Below you'll find density and mean nearest-neighbour distance for 11 crystals of space group P3m1. These are calculated values (PBE, run in VASP). The mean atomic mass isn't a calculated result. It follows directly from the formula.

| crystal | density (g/cm³) | mean nearest-neighbour distance (Å) | mean atomic mass (u) |
|---|---|---|---|
| Co8Ag3Ir3 | 12.2 | 2.549 | 98.0 |
| TiNb3SiC3 | 6.5 | 2.251 | 48.8 |
| Zn5Hg3Se8 | 6.2 | 2.524 | 97.5 |
| Ge7Pb | 5.7 | 2.533 | 89.5 |
| MgZn3Cd2O6 | 5.4 | 2.025 | 45.1 |
| Ge3Sn | 5.2 | 2.566 | 84.1 |
| Y3Sc2BN6 | 5.2 | 2.269 | 37.6 |
| AlGa5PN5 | 5.1 | 2.002 | 39.7 |
| MgCd3Se2S2 | 4.5 | 2.583 | 72.9 |
| Zn4SeS3 | 4.3 | 2.371 | 54.6 |
| MgZnSeS | 3.6 | 2.454 | 50.2 |

Crystals with a larger mean nearest-neighbour distance mostly have a higher mean atomic mass as well, though not in every case. A case that breaks the pattern is MgCd3Se2S2. Its mean nearest-neighbour distance is larger than that of Zn5Hg3Se8 (2.583 Å vs. 2.524 Å), and still its mean atomic mass is lower, 72.9 u against 97.5 u for Zn5Hg3Se8. MgCd3Se2S2 has the largest mean nearest-neighbour distance in the table (2.583 Å), and AlGa5PN5 has the smallest mean nearest-neighbour distance (2.002 Å).